### Computed lattice parameter a and Fermi velocity for crystals of space group F-43m that contain bismuth

The table lists the calculated lattice parameter a and Fermi velocity of 9 crystals of space group F-43m that contain bismuth. All values were obtained with r2SCAN in VASP.

| crystal | a (Å) | mean Fermi velocity (×10⁵ m/s) |
|---|---|---|
| AuHg2Bi | 7.28 | 8.139 |
| Li2HgBi | 7.14 | 5.009 |
| InAuPdBi | 7.00 | 5.257 |
| Ag2AuBi | 6.92 | 6.518 |
| AgAu2Bi | 6.90 | 10.303 |
| CuAgPdBi | 6.60 | 8.143 |
| Cu2AgBi | 6.58 | 7.581 |
| NiCuAgBi | 6.45 | 6.397 |
| Ni2AuBi | 6.41 | 3.763 |

The Fermi velocity does not follow the lattice parameter a in any clear way for these crystals. The highest Fermi velocity in the table is found for AgAu2Bi, at 10.303 ×10⁵ m/s, and the lowest for Ni2AuBi, at 3.763 ×10⁵ m/s.